### Defect formation energy, outward shift of the neighbours and gap between filled and empty levels across a set of point defects in crystals that contain nitrogen

This table collects calculated values for 8 point defects in crystals that contain nitrogen. The properties shown are defect formation energy, outward shift of the neighbours and gap between filled and empty levels, and every value comes from r2SCAN calculations in the unnamed plane-wave code.

| crystal | crystal structure | defect | defect formation energy (eV) | mean outward shift of neighbours (Å) | gap between filled and empty levels (eV) |
|---|---|---|---|---|---|
| Sc3AlIn2N6 | P31m | Al-on-In antisite, cell of 36 atoms | -2.407 | -0.213 | 2.127 |
| Sc3In2N5 | Immm | Sc-on-In antisite, cell of 30 atoms | -4.552 | -0.044 | 1.534 |
| Sc3GaN4 | P4/mmm | Ga-on-Sc antisite (site 2 of 2), cell of 32 atoms | 4.513 | -0.016 | 0.958 |
| ScInN2 | P4/mmm | N vacancy (next to 2 In and 4 Sc), cell of 31 atoms | 2.992 | 0.042 | 0.000 |
| Ge2SnN4 | P2_1/m | Ge vacancy (site 1 of 2), cell of 27 atoms | 8.973 | 0.072 | 0.431 |
| Sc4Al3InN8 | C2/m | N vacancy (next to 4 Al and 2 Sc), cell of 47 atoms | 4.086 | 0.079 | 0.000 |
| YSc4N5 | C2/m | N vacancy (next to 4 Sc and 2 Y), cell of 49 atoms | 3.723 | 0.082 | 0.000 |
| Ta3NbN4 | Cmm2 | Ta vacancy (site 1 of 2), cell of 31 atoms | 3.785 | 0.108 | 0.000 |

As a rule, crystals with a larger outward shift of the neighbours have a smaller gap between filled and empty levels, though the rule does not hold in every case. One exception is given by the Ge vacancy in Ge2SnN4 and the N vacancy in ScInN2, with values of outward shift of the neighbours of 0.072 Å and 0.042 Å and values of gap between filled and empty levels of 0.431 eV and 0.000 eV. Here the crystal with the larger outward shift of the neighbours, the Ge vacancy in Ge2SnN4, has the larger gap between filled and empty levels.

For these defects, which are all neutral, the energies are based on exchanging atoms with the pure elements.